**Survey of formation energy and volume per atom across crystals of space group Ima2**

Listed below are 10 crystals of space group Ima2 together with their formation energy and volume per atom, each obtained from a PET-OMAD-S calculation in UPET 0.3.1.

```
crystal,formation energy (eV/atom),volume per atom (Å³)
HfSnN2,-0.8436,16.6
HfTaSi,-0.6987,16.9
ZrHfGa,-0.4740,19.4
ZrHfAl,-0.2833,20.1
Zn2SeS,-0.7412,20.7
TaGeP2Cl,-0.1789,21.0
TaPbP2Cl,-0.3086,22.5
SiGe2Pb,0.2209,26.0
GaInSbAs,-0.1400,28.4
GaAlSb2,-0.1186,28.8
```

The formation energy ranges from -0.8436 eV/atom for HfSnN2 up to 0.2209 eV/atom for SiGe2Pb. Taken as a whole, the table suggests that a higher formation energy usually accompanies a larger volume per atom. Zn2SeS and ZrHfGa illustrate an exception: the volume per atom of Zn2SeS (20.7 Å³) is larger than that of ZrHfGa (19.4 Å³), but the formation energy of Zn2SeS (-0.7412 eV/atom) is lower than that of ZrHfGa (-0.4740 eV/atom). Among the crystals that contain hafnium, 4 in all, the mean formation energy comes to -0.5749 eV/atom, whereas the other entries give a mean of -0.2111 eV/atom. The formation energies of Zn2SeS and TaGeP2Cl, at -0.7412 eV/atom and -0.1789 eV/atom, are well apart, even though their volumes per atom are nearly equal at 20.7 Å³ and 21.0 Å³.